Computed shear modulus and elastic constant C13 for a set of crystals of four elements

We begin with a table of 14 crystals of four elements and their shear modulus and elastic constant C13. The values come from calculations with PBEsol, carried out in VASP 6.6.1. The column with the mean atomic mass is not calculated. Its values follow from the formula of each crystal.

```
crystal	structure	mean atomic mass (u)	shear modulus (GPa)	C13 (GPa)
IrRuSiGe	P4mm	98.50	62	193.1
Ta2WCN2	P3m1	97.63	257	169.1
CdSnSeS	R3m	85.54	25	51.8
TlCdSbS	R3m	117.65	14	28.5
Al3B2As3P2	R3m	38.93	53	48.8
HfTi2CN2	P3m1	52.37	192	168.7
MgPb2SeS2	I4/mmm	96.97	21	21.6
Y2ScInN4	R3m	49.20	109	96.7
YPbPS	P4/mmm	89.78	43	21.1
In2BAsP2	I-4m2	62.89	32	61.6
ZnInPS	R3m	60.81	31	40.2
Y2ScInN4	R-3m	49.20	109	95.0
Y2ScGaN4	R3m	43.56	80	97.9
SrMg2InSn	I4mm	73.95	28	23.6
```

The elastic constant C13 of IrRuSiGe, 193.1 GPa, is the highest in the table, while that of YPbPS, 21.1 GPa, is the lowest. Crystals with a higher shear modulus tend to have a higher elastic constant C13 as well. YPbPS and CdSnSeS are one example that goes against this tendency. YPbPS has the higher shear modulus (43 GPa against 25 GPa), but its elastic constant C13 is lower: 21.1 GPa against 51.8 GPa. The mean elastic constant C13 is 32.6 GPa for the 5 crystals that contain sulfur, and 106.1 GPa for those that do not.